# Calculated minimum direct gaps of crystals that contain yttrium

For 11 crystals that contain yttrium, the table gives the minimum direct gaps as calculated with HSE03 in the unnamed code. The structures had been relaxed with PBEsol before these calculations. The mean atomic mass follows from the formula and is not a calculated result.

```
crystal            minimum direct gap (eV)  mean atomic mass (u)
Y4AlGaAs6 (P3m1)                       1.0                    75
YSc2InN4 (I-4m2)                       1.6                    44
YAl2InN4 (I-4m2)                       2.1                    39
Y2ScInN4 (C2/m)                        2.2                    49
Cs2YCuBr6 (Fm-3m)                      4.1                    90
YNbO4 (P2_1)                           4.1                    41
Cs2YAgBr6 (Fm-3m)                      4.8                    94
Cs2NaYBr6 (Fm-3m)                      5.3                    86
YTaO4 (C2/c)                           5.6                    56
Y2Hf2O7 (C2/m)                         5.9                    59
YSc2F9 (Cmmm)                          8.7                    29
```

YSc2F9 has the largest minimum direct gap in the table (8.7 eV), and Y4AlGaAs6 has the smallest minimum direct gap (1.0 eV). The mean atomic mass and the minimum direct gap show no clear relation in this table. The 3 crystals that contain indium have a mean minimum direct gap of 2.0 eV, the others one of 4.9 eV. Whether every crystal listed can be synthesized is not established by these calculations. Some are known only on paper.